This section collects the maximum shift of a host atom and defect formation energy of 11 point defects in crystals that contain germanium. Every value was obtained from PET-OMat-S calculations carried out in UPET.

```json
[
  {"crystal": "GeO2", "crystal structure": "P4_2/mnm", "defect": "O vacancy, cell of 47 atoms", "max. shift of a host atom (Å)": 0.20, "defect formation energy (eV)": 1.982},
  {"crystal": "Hf2SiGeO8", "crystal structure": "I-4", "defect": "Ge-on-Hf antisite (site 2 of 2), cell of 24 atoms", "max. shift of a host atom (Å)": 0.21, "defect formation energy (eV)": 7.755},
  {"crystal": "WSiGe", "crystal structure": "I4mm", "defect": "B interstitial, cell of 28 atoms", "max. shift of a host atom (Å)": 0.27, "defect formation energy (eV)": 2.806},
  {"crystal": "Si5Ge2", "crystal structure": "Cm", "defect": "Si vacancy (site 4 of 10), cell of 27 atoms", "max. shift of a host atom (Å)": 0.34, "defect formation energy (eV)": 2.744},
  {"crystal": "Si5Ge", "crystal structure": "I-4m2", "defect": "Si vacancy (site 1 of 3), cell of 29 atoms", "max. shift of a host atom (Å)": 0.35, "defect formation energy (eV)": 3.207},
  {"crystal": "Ge3Sn", "crystal structure": "P3m1", "defect": "H interstitial, cell of 37 atoms", "max. shift of a host atom (Å)": 0.46, "defect formation energy (eV)": 0.732},
  {"crystal": "Si2GeC", "crystal structure": "Cm", "defect": "Ge vacancy (site 2 of 3), cell of 23 atoms", "max. shift of a host atom (Å)": 0.50, "defect formation energy (eV)": 0.476},
  {"crystal": "Si6GeC5", "crystal structure": "Cm", "defect": "Cu interstitial, cell of 25 atoms", "max. shift of a host atom (Å)": 0.51, "defect formation energy (eV)": 3.742},
  {"crystal": "Si3Ge", "crystal structure": "R-3", "defect": "Si vacancy, cell of 31 atoms", "max. shift of a host atom (Å)": 1.12, "defect formation energy (eV)": 1.834},
  {"crystal": "SnGeSiC", "crystal structure": "P3m1", "defect": "Sn interstitial, cell of 37 atoms", "max. shift of a host atom (Å)": 1.94, "defect formation energy (eV)": 4.397},
  {"crystal": "Si2Ge3Sn", "crystal structure": "Cm", "defect": "Sn interstitial, cell of 37 atoms", "max. shift of a host atom (Å)": 2.58, "defect formation energy (eV)": 2.993}
]
```

Within this set, the defect formation energy of a crystal gives little indication of its maximum shift of a host atom.

Here the defects carry no charge, and each energy refers to exchange of atoms with the pure elements.